This table holds calculated formation energy, band gap, volume per atom and density for 17 crystals that contain scandium. The method was PBE, run in CP2K. As a rule, PBE gives slightly large volumes. The densities are then slightly too low.

| crystal | structure | formation energy (eV/atom) | band gap (eV) | volume per atom (Å³) | density (g/cm³) |
|---|---|---|---|---|---|
| La2Sc2Si3 | P-6m2 | -0.35 | 0.0 | 29.2 | 3.7 |
| Ca2ScVO6 | P2_1/c | -2.88 | 0.0 | 11.9 | 3.8 |
| Sc5Al2P7 | C2/m | -1.15 | 0.0 | 18.2 | 3.2 |
| ScAgSn | P-62m | -0.44 | 0.0 | 21.9 | 6.9 |
| LuMg6Sc | P-6m2 | -0.03 | 0.0 | 24.0 | 3.2 |
| Lu3ScOs8 | P3m1 | -0.35 | 0.0 | 17.2 | 16.8 |
| LaScSn | I4/mmm | -0.65 | 0.0 | 30.0 | 5.6 |
| ScCuSO | Pmm2 | -1.65 | 0.2 | 15.0 | 4.3 |
| Sc5GaN6 | C2/m | -1.64 | 0.3 | 11.3 | 4.6 |
| ScAlGa2Se6 | R3 | -0.78 | 0.5 | 22.8 | 5.0 |
| YScAlN3 | Imm2 | -1.48 | 0.6 | 11.8 | 4.8 |
| ScCuS2 | P3m1 | -1.36 | 0.9 | 18.4 | 3.9 |
| ScAuO3 | C2/c | -1.72 | 1.0 | 13.4 | 7.2 |
| ScAlBN3 | P-3m1 | -0.63 | 1.1 | 10.4 | 3.3 |
| ScAlP2 | R3m | -0.78 | 1.6 | 23.5 | 2.4 |
| ScNbO4 | I-4m2 | -3.03 | 2.0 | 13.5 | 4.1 |
| LaScO3 | cubic perovskite | -3.31 | 2.7 | 13.5 | 5.7 |

The highest density belongs to Lu3ScOs8, with 16.8 g/cm³. The lowest density belongs to ScAlP2, with 2.4 g/cm³. Do not look for a pattern between density and formation energy here. The table shows none. Compare LaScSn and LaScO3. The density is nearly equal, 5.6 g/cm³ against 5.7 g/cm³, but the formation energy is not: -0.65 eV/atom for LaScSn, -3.31 eV/atom for LaScO3.